**Minimum direct gap and electron affinity for a set of films that contain barium**

We calculated the minimum direct gap and electron affinity of 11 films that contain barium. The method was PBE, and the program was SIESTA. The atomic positions and cells had been relaxed with PBEsol before these runs.

```
crystal           crystal structure    film  minimum direct gap (eV)  electron affinity (eV)
BaCSNCl(010)                 P2_1/m   6.9 Å                      3.9                    1.40
BaSrZn2S2O2(010)               Amm2   3.9 Å                      3.2                    1.47
BaLa2ZrO6(001)               P2_1/c  12.0 Å                      3.0                    0.94
Ba2LaTaO6(010)                 C2/m  12.1 Å                      2.8                    1.75
Ba2LaNbO6(010)                 C2/m   9.1 Å                      2.3                    2.46
BaTe(110)                 rock salt   9.8 Å                      2.3                    1.58
BaSrPI(11-20)                   R3m   9.2 Å                      1.6                    1.08
Ba3In2O6(101)                I4/mmm   4.1 Å                      1.3                    2.81
BaP2C(10-10)                   R-3m   9.0 Å                      1.1                    3.33
BaZrS3(001)                    Pnma  10.4 Å                      0.9                    4.75
BaHfTe3(100)                   Pnma  16.1 Å                      0.7                    4.31
```

The table shows a trend. When the electron affinity is larger, the minimum direct gap is mostly smaller. Compare Ba2LaTaO6(010) and BaSrPI(11-20): electron affinity 1.75 eV and 1.08 eV, minimum direct gap 2.8 eV and 1.6 eV. Here the crystal with the larger electron affinity has the larger minimum direct gap, against the trend. Compare BaCSNCl(010) with BaLa2ZrO6(001) as well. Their electron affinities are 1.40 eV and 0.94 eV, so the electron affinity of BaCSNCl(010) is larger. Their minimum direct gaps are 3.9 eV and 3.0 eV. The minimum direct gap of BaCSNCl(010) is thus larger, which again goes against the trend. The minimum direct gap is largest for BaCSNCl(010) (3.9 eV) and smallest for BaHfTe3(100) (0.7 eV).